The table lists the electronic permittivity, density, effective electron mass and volume per atom of 9 crystals of four elements, calculated with r2SCAN in the unnamed plane-wave code.

```
crystal             electronic relative permittivity  density (g/cm³)  electron mass (mₑ)  volume per atom (Å³)
Zn2AlCuTe4 (I-42m)                               8.2            5.429                0.13                27.974
Sc2AlIn3N6 (Cm)                                  6.2            5.302                0.21                14.234
Li4Zn4As3P (P-43m)                               9.8            4.510                0.30                16.723
Si2Ge3SnN8 (Pm)                                  4.7            4.850                0.31                12.346
ScAl2GaN4 (Pm)                                   5.1            4.019                0.33                11.603
Ca2ScTaO6 (Fm-3m)                                4.3            5.206                0.56                12.825
BaSnP2O8 (C2/m)                                  2.8            4.345                0.63                14.202
ZrHfSn2O8 (Pmm2)                                 2.9            4.295                0.82                20.461
Na3SbSeS3 (R3m)                                  4.5            3.159                0.83                24.041
```

The electronic permittivity ranges from 2.8 for BaSnP2O8 to 9.8 for Li4Zn4As3P. Where the effective electron mass is larger, the electronic permittivity is mostly lower. Na3SbSeS3 departs from this tendency: its effective electron mass is larger than that of BaSnP2O8 (0.83 mₑ against 0.63 mₑ), yet its electronic permittivity is higher (4.5 against 2.8). Among the 3 crystals that contain oxygen, the mean electronic permittivity is 3.3, against 6.4 for all other entries.